Films that contain vanadium: density of states near the Fermi level and maximum atomic spin moment

The following table contains the density of states near the Fermi level and maximum atomic spin moment of 9 films that contain vanadium. None of the values are measured. They were obtained from calculations with PBEsol in SIESTA 5.4.2.

\begin{tabular}{lrrrr}
\hline
crystal & crystal structure & film & DOS within 0.2 eV of the Fermi level (states/eV per atom) & max. spin moment of an atom (μB) \\
\hline
ZrVSe4(010) & Pc & 12.6 Å & 0.42 & 1.59 \\
V2O3(0001) & R-3c & 4.7 Å & 0.67 & 2.13 \\
TiVSi4(110) & F222 & 6.0 Å & 0.60 & 1.34 \\
VNi2S2(10-11) & – & 8 Å, V at the surface & 0.85 & 2.03 \\
TiVO4(100) & I-4m2 & 3.7 Å & 0.55 & 0.51 \\
Ta5V3Pd(100) & – & 10 Å, V at the surface & 1.26 & 2.18 \\
TaVO4(010) & Cmmm & 10.0 Å & 0.54 & 1.67 \\
VO2(100) & P4\_2/mnm & 4.5 Å & 0.38 & 1.02 \\
TaVN2(11-20) & P-6m2 & 7.1 Å & 0.41 & 1.12 \\
\hline
\end{tabular}

As a rule, though not without exceptions, the crystals whose maximum atomic spin moment is larger are also those whose density of states near the Fermi level is higher. Not every pair follows this rule. With 1.59 μB against 0.51 μB, ZrVSe4(010) has a larger maximum atomic spin moment than TiVO4(100), but its density of states near the Fermi level is lower: 0.42 states/eV per atom compared with 0.55 states/eV per atom. TaVO4(010) also departs from the tendency. Its maximum atomic spin moment of 1.67 μB is larger than the 1.34 μB of TiVSi4(110), yet its density of states near the Fermi level, 0.54 states/eV per atom, is lower than that of TiVSi4(110), which is 0.60 states/eV per atom. The highest density of states near the Fermi level in the table belongs to Ta5V3Pd(100) (1.26 states/eV per atom), while VO2(100) has the lowest (0.38 states/eV per atom).